The entries of the following table give the band gap and effective electron mass of 8 crystals of four elements, as computed with PBEsol in Quantum ESPRESSO. The mean atomic mass listed in the table is obtained from the formula, not from the calculations.

<table>
<tr><th>crystal</th><th>structure</th><th>band gap (eV)</th><th>mean atomic mass (u)</th><th>electron mass (mₑ)</th></tr>
<tr><td>ZnCu2GeS4</td><td>Aem2</td><td>0.36</td><td>49.2</td><td>0.11</td></tr>
<tr><td>Ga2Tl2SeS3</td><td>Pma2</td><td>0.42</td><td>90.4</td><td>0.32</td></tr>
<tr><td>Ti2AlNi2Sb</td><td>R3m</td><td>0.51</td><td>60.3</td><td>0.86</td></tr>
<tr><td>ZrCdAu6S6</td><td>R3</td><td>0.57</td><td>112.7</td><td>0.34</td></tr>
<tr><td>Zn5PbSe4S2</td><td>Cm</td><td>0.83</td><td>76.2</td><td>0.18</td></tr>
<tr><td>BaSrTi2O6</td><td>P4mm</td><td>1.84</td><td>41.7</td><td>0.58</td></tr>
<tr><td>NaZn2TlF6</td><td>Pmm2</td><td>3.72</td><td>47.2</td><td>0.62</td></tr>
<tr><td>CsAlC2O6</td><td>R-3</td><td>4.65</td><td>28.0</td><td>1.53</td></tr>
</table>

The effective electron mass ranges from 0.11 mₑ for ZnCu2GeS4 to 1.53 mₑ for CsAlC2O6. On the whole, the effective electron mass follows the band gap, with crystals of larger band gap mostly showing a larger effective electron mass. The trend does not hold for every pair. For Zn5PbSe4S2 the band gap is 0.83 eV, larger than the 0.51 eV of Ti2AlNi2Sb, but the effective electron mass of Zn5PbSe4S2 is 0.18 mₑ, which is smaller than the 0.86 mₑ found for Ti2AlNi2Sb. For the 4 crystals that contain sulfur, the effective electron mass averages 0.24 mₑ. The remaining entries average 0.90 mₑ.